## C-axis product of resistivity and mean free path and volume per atom of crystals of space group P-3m1

For 16 crystals of space group P-3m1 the table gives c-axis product of resistivity and mean free path and volume per atom. The numbers were calculated with PBEsol, run in VASP 6.6.1. The mean atomic mass is not a calculated result. It follows directly from the formula.

```
crystal   c-axis product of resistivity and mean free path (×10⁻¹⁶ Ω m²)  volume per atom (Å³)  mean atomic mass (u)
IrMo                                                                11.0                  14.8                   144
PdPt2                                                                4.0                  14.8                   166
NaLi5                                                               13.0                  22.8                    10
Hf2TiSi3                                                            33.2                  17.6                    82
SrCu2Sb2                                                            21.7                  23.9                    92
Ti3C2                                                               29.1                  11.8                    34
HfAl2Ru3                                                            11.8                  14.3                    89
ScAl3Ni2                                                            10.5                  14.3                    41
Hf3C2N                                                              22.7                  11.9                    96
LiAg                                                                15.1                  17.0                    57
Na5Li                                                               14.7                  33.5                    20
HfV2N3                                                               7.3                   9.4                    54
In3Ag                                                                8.7                  23.0                   113
NiRu                                                                 5.2                  12.1                    80
Ti3Ni2                                                              10.5                  14.8                    52
Na2Li                                                               14.6                  30.9                    18
```

There is no clear pattern between c-axis product of resistivity and mean free path and mean atomic mass across these crystals. Looking at c-axis product of resistivity and mean free path, the range runs from 4.0 ×10⁻¹⁶ Ω m² for PdPt2 up to 33.2 ×10⁻¹⁶ Ω m² for Hf2TiSi3.